# Table of volume per atom and formation energy: crystals of space group Imm2

Values: volume per atom and formation energy of 10 crystals of space group Imm2, obtained from PET-OMat-S calculations run in UPET. The mean atomic mass follows directly from the formula.

| crystal | mean atomic mass (u) | volume per atom (Å³) | formation energy (eV/atom) |
|---|---|---|---|
| Cu2GeTe3 | 97 | 27.5 | −0.1029 |
| Ga2SbAsP2 | 66 | 23.7 | −0.0853 |
| Ca2MgHgPd | 82 | 25.6 | −0.5317 |
| Sb3N5 | 54 | 14.0 | 0.6962 |
| GaSbTe2S | 96 | 26.9 | −0.0490 |
| TaSi2Ge2C | 66 | 17.8 | 0.2899 |
| CsRbB2C14 | 23 | 14.6 | −0.1696 |
| Cd2ReC2 | 87 | 19.0 | 0.9888 |
| Si2PbC3 | 50 | 12.7 | 0.3759 |
| ZnCdHgTe3 | 127 | 34.1 | −0.3532 |

The largest volume per atom belongs to ZnCdHgTe3 (34.1 Å³), the smallest to Si2PbC3 (12.7 Å³). Crystals with a larger volume per atom mostly have a higher mean atomic mass as well. Ga2SbAsP2 goes against this: its volume per atom is larger than that of Cd2ReC2 (23.7 Å³ against 19.0 Å³), yet its mean atomic mass is lower (66 u against 87 u). Mean volume per atom: 29.5 Å³ for the 3 crystals that contain tellurium, 18.2 Å³ for the rest.